### Results for crystals that contain tin: volume per atom and density

Calculated volume per atom and density for 11 crystals that contain tin are tabulated here. Method: PET-MAD-S 1.6+D3(BJ), program: UPET 0.3.1. The mean atomic mass is not a calculated result. It follows from the formula.

| crystal | volume per atom (Å³) | mean atomic mass (u) | density (g/cm³) |
|---|---|---|---|
| HfSi2SnO8 (Pmmm) | 9.925 | 40.11 | 6.71 |
| SiSn3O8 (P2/m) | 10.901 | 42.68 | 6.50 |
| TiSnS4 (P3m1) | 21.256 | 49.14 | 3.84 |
| ZnSnN2 (R3m) | 13.412 | 53.03 | 6.57 |
| Zr4HfSn3S16 (C2/m) | 22.944 | 58.85 | 4.26 |
| SnS2 (I-42d) | 26.851 | 60.94 | 3.77 |
| Cs4TiSnCl12 (P4/mmm) | 29.844 | 62.42 | 3.47 |
| CdSnO2 (P4/nmm) | 15.926 | 65.78 | 6.86 |
| Sn3SeS5 (P3m1) | 23.378 | 66.16 | 4.70 |
| SiSn (zinc blende) | 27.024 | 73.40 | 4.51 |
| GeSn3Se8 (P-3m1) | 25.274 | 88.38 | 5.81 |

The density is highest for CdSnO2 and lowest for Cs4TiSnCl12, at 6.86 g/cm³ and 3.47 g/cm³. The volume per atom tends to fall as the density rises, with some exceptions. The comparison between GeSn3Se8 and TiSnS4 breaks the pattern. The density is 5.81 g/cm³ for GeSn3Se8 and 3.84 g/cm³ for TiSnS4, but the volume per atom of GeSn3Se8, 25.274 Å³, is larger than the 21.256 Å³ found for TiSnS4. Mean atomic mass: 88.38 u for GeSn3Se8, 49.14 u for TiSnS4. This alone explains why GeSn3Se8 is the denser crystal even with more volume per atom, since density is mean atomic mass over volume per atom. SiSn3O8 and CdSnO2 give one more exception. Although the density of CdSnO2 is higher (6.86 g/cm³ compared with 6.50 g/cm³), the volume per atom of CdSnO2 is larger: 15.926 Å³ compared with 10.901 Å³ for SiSn3O8. CdSnO2 is denser than SiSn3O8 despite its larger volume per atom. The cause is the mean atomic mass, 65.78 u for CdSnO2 and 42.68 u for SiSn3O8, as density depends only on mass and volume per atom. The 3 crystals that contain oxygen have a mean density of 6.69 g/cm³. The others average 4.62 g/cm³.